# The minimum direct gaps of crystals that contain oxygen

For 8 crystals that contain oxygen, the minimum direct gaps were computed with LDA in SIESTA, and the results appear in the table. The calculations started from structures that had already been relaxed with PBE. No calculation was needed for the mean atomic mass, which followed from each formula.

<table>
<tr><th>crystal</th><th>mean atomic mass (u)</th><th>minimum direct gap (eV)</th></tr>
<tr><td>MgCO3 (Pnma)</td><td>16.9</td><td>4.35</td></tr>
<tr><td>NaYZr2O6 (Amm2)</td><td>39.0</td><td>3.75</td></tr>
<tr><td>GeCO4 (Cc)</td><td>24.8</td><td>3.68</td></tr>
<tr><td>LiNbO3 (C2/m)</td><td>29.6</td><td>3.64</td></tr>
<tr><td>Na6TaNbO16 (C2)</td><td>27.8</td><td>2.42</td></tr>
<tr><td>HfWO5 (I4mm)</td><td>63.2</td><td>1.29</td></tr>
<tr><td>Ag3PO4 (C2/c)</td><td>52.3</td><td>0.86</td></tr>
<tr><td>MgCd2SnO4 (Amm2)</td><td>54.0</td><td>0.78</td></tr>
</table>

The minimum direct gap and the mean atomic mass tended to move in opposite directions in this table. A counterexample came from NaYZr2O6 and Na6TaNbO16: with 3.75 eV the minimum direct gap of NaYZr2O6 was larger than the 2.42 eV of Na6TaNbO16, but its mean atomic mass of 39.0 u was higher than 27.8 u.